## Data on crystals of three elements: effective hole mass, mean nearest-neighbour distance and band gap

Listed here are 8 crystals of three elements together with their effective hole mass, mean nearest-neighbour distance and band gap, which were computed with BLYP using SIESTA 5.4.2.

| crystal | structure | hole mass (mₑ) | mean nearest-neighbour distance (Å) | band gap (eV) |
|---|---|---|---|---|
| Al2BN3 | P6_3mc | 0.74 | 1.747 | 4.423 |
| KTaO3 | R-3 | 2.98 | 2.098 | 4.400 |
| Mg2SeS | P3m1 | 0.68 | 2.540 | 2.786 |
| TaNbO5 | Pmc2_1 | 5.05 | 1.880 | 2.502 |
| Be4CdS5 | R3m | 0.74 | 2.159 | 1.747 |
| Al4AsP3 | R3m | 0.34 | 2.433 | 1.696 |
| ScInN2 | Cm | 0.70 | 2.299 | 1.230 |
| Li4CdP2 | R-3m | 0.67 | 2.552 | 0.912 |

The effective hole mass and the mean nearest-neighbour distance tend to move in opposite directions: where the effective hole mass is larger, the mean nearest-neighbour distance is mostly smaller. KTaO3 and Al2BN3 go against this: KTaO3 has the larger effective hole mass of the two (2.98 mₑ against 0.74 mₑ), yet its mean nearest-neighbour distance is larger (2.098 Å against 1.747 Å). The effective hole mass ranges from 0.34 mₑ for Al4AsP3 up to 5.05 mₑ for TaNbO5.